The table lists work function and density of states near the Fermi level for 12 films with (100) faces, calculated with r2SCAN in the unnamed plane-wave code. The crystal structures were relaxed beforehand with LDA.

| crystal | crystal structure | film | work function (eV) | DOS within 0.2 eV of the Fermi level (states/eV per atom) |
|---|---|---|---|---|
| SrLaCuO4(100) | I4mm | 9.5 Å | 4.030 | 0.27 |
| TaNbN2(100) | Imm2 | 5.8 Å | 4.315 | 0.58 |
| TiCoNiSi6(100) | I4mm | 7.2 Å | 4.759 | 0.35 |
| Co3Pd2PtO6(100) | C2/m | 19.0 Å | 5.427 | 0.28 |
| ZrHfC(100) | Pmn2_1 | 5.0 Å | 3.264 | 0.65 |
| NiGe(100) | Pnma | 7.9 Å | 4.753 | 0.53 |
| HfAl3(100) | I4/mmm | 7.9 Å | 4.357 | 0.46 |
| Mn2SO3(100) | – | 9 Å, S at the surface | 6.113 | 0.13 |
| Hf4CN2(100) | I4/mmm | 8.9 Å | 2.859 | 0.37 |
| Cu3Pt(100) | P2/m | 8.4 Å | 4.870 | 0.44 |
| CoGe(100) | C2/m | 5.6 Å | 4.488 | 0.71 |
| Ir5Ru(100) | C2/m | 4.4 Å | 5.399 | 1.27 |

The highest density of states near the Fermi level in the table belongs to Ir5Ru(100) (1.27 states/eV per atom), the lowest to Mn2SO3(100) (0.13 states/eV per atom). From these data, no systematic connection between work function and density of states near the Fermi level can be stated. Co3Pd2PtO6(100) and Ir5Ru(100) have nearly the same work function (5.427 eV and 5.399 eV) but clearly different densities of states near the Fermi level (0.28 states/eV per atom and 1.27 states/eV per atom). Of the crystals in the table, 3 contain oxygen. Their mean density of states near the Fermi level is 0.23 states/eV per atom, compared with 0.60 states/eV per atom for the others.